**Calculated formation energy, volume per atom and density of crystals that contain germanium**

The following table gives calculated values for 8 crystals that contain germanium. The formation energy, volume per atom and density were computed with TPSS, and all runs were performed with VASP 6.6.1.

| crystal | structure | formation energy (eV/atom) | volume per atom (Å³) | density (g/cm³) |
|---|---|---|---|---|
| Mg6SiGeSn | Imm2 | -0.202 | 23.2 | 2.909 |
| Ge3Sn | P-3m1 | 0.047 | 26.6 | 5.243 |
| GeSnO4 | I4_1md | -1.708 | 11.1 | 6.379 |
| Ge3C | Imm2 | 0.406 | 17.6 | 5.415 |
| GeSn | P2/c | 0.081 | 23.4 | 6.798 |
| ZrGeO4 | Cmmm | -2.492 | 11.4 | 5.520 |
| PdPtSiGe | Pmc2_1 | -0.505 | 15.7 | 10.667 |
| Pd2SiGe | Pmc2_1 | -0.483 | 15.4 | 8.441 |

Among all entries, the volume per atom is largest for Ge3Sn, with 26.6 Å³, and smallest for GeSnO4, with 11.1 Å³. Where the volume per atom is larger, the formation energy is usually higher too. One departure from the trend concerns Ge3Sn and Ge3C. With a volume per atom of 26.6 Å³, Ge3Sn lies above Ge3C at 17.6 Å³, but its formation energy, 0.047 eV/atom, is lower than that of Ge3C, 0.406 eV/atom. For the 4 entries that contain tin, the mean volume per atom amounts to 21.1 Å³, as against 15.0 Å³ for the remainder.